The following table reports the maximum zone-centre phonon frequency without LO shift, lattice parameter a and density of 7 crystals of the CsCl type. All values were computed at the HISS level with the unnamed plane-wave code.

\begin{tabular}{lrrr}
\hline
crystal & max. phonon at Γ, no LO shift (cm⁻¹) & a (Å) & density (g/cm³) \\
\hline
AlNi & 298 & 2.8550 & 6.1 \\
FeCo & 284 & 2.8692 & 8.1 \\
CoNi & 260 & 2.8394 & 8.5 \\
NiPt & 235 & 2.9366 & 16.6 \\
CuPd & 210 & 3.0011 & 10.4 \\
NiSn & 130 & 3.1381 & 9.5 \\
TaPd & 96 & 3.2059 & 14.5 \\
\hline
\end{tabular}

Among the crystals considered, NiPt has the highest density (16.6 g/cm³) and AlNi the lowest (6.1 g/cm³). The density tends to be lower where the maximum zone-centre phonon frequency without LO shift is higher, although the trend is not strict. One departure from the trend involves NiPt and NiSn: NiPt has the higher maximum zone-centre phonon frequency without LO shift of the two (235 cm⁻¹ versus 130 cm⁻¹) but the higher density (16.6 g/cm³ versus 9.5 g/cm³).